**Table of distance to the site's neighbours and substitution energy for point defects in crystals that contain indium**

Below are the distance to the site's neighbours and substitution energy of 8 point defects in crystals that contain indium. They were calculated with PET-MAD-S 1.6+D3(BJ). The program was UPET.

```
crystal     crystal structure                      defect  mean distance to neighbours (Å)  substitution energy (eV)
GaInO3               P6_3/mmc  Sn-doped, cell of 30 atoms                            2.003                      1.36
Sc3Zn2InO8                 Cm  Zr-doped, cell of 28 atoms                            2.017                      0.98
AlIn3P4                 P-43m  Ge-doped, cell of 32 atoms                            2.367                      1.59
AlInAs2                 P-4m2  Zn-doped, cell of 32 atoms                            2.446                      0.83
AlGa2InAs4                R3m  Sb-doped, cell of 32 atoms                            2.589                      0.54
InCuTe2                 I-42d  Zn-doped, cell of 32 atoms                            2.646                     -0.42
GaIn3Se2S2               P3m1  Te-doped, cell of 32 atoms                            2.768                      0.69
LiIn2AgTe4                I-4  Na-doped, cell of 32 atoms                            2.912                      0.39
```

Na-doped LiIn2AgTe4 has the largest distance to the site's neighbours in the table, at 2.912 Å. Sn-doped GaInO3 has the smallest, at 2.003 Å. The table shows a tendency. The substitution energy mostly falls as the distance to the site's neighbours grows. Ge-doped AlIn3P4 and Sn-doped GaInO3 form an exception. Ge-doped AlIn3P4 has the larger distance to the site's neighbours of the two, with 2.367 Å against 2.003 Å. Its substitution energy, however, is higher, with 1.59 eV against 1.36 eV. Every defect is neutral. The pure elements serve as the source and sink of the exchanged atoms.